### Sheets that contain tungsten: calculated band gap and ionisation energy

The table below lists the band gap and ionisation energy of 6 sheets that contain tungsten, all of which were calculated with r2SCAN+rVV10 in the unnamed plane-wave code.

| crystal | form | band gap (eV) | ionisation energy (eV) |
|---|---|---|---|
| WTe2 | 4 layers | 1.06 | 4.815 |
| WMoTe4 | single layer | 1.17 | 4.983 |
| Ag2WSe4 | single layer | 1.32 | 5.311 |
| WMoSe4 | single layer | 1.61 | 5.469 |
| WS2 | turned 180°, S over S | 1.74 | 5.722 |
| ZnWO4 | 2 layers | 3.70 | 7.902 |

The ranking by ionisation energy reproduces the ranking by band gap exactly. The highest ionisation energy in the table belongs to ZnWO4 (7.902 eV), and the lowest to WTe2 (4.815 eV).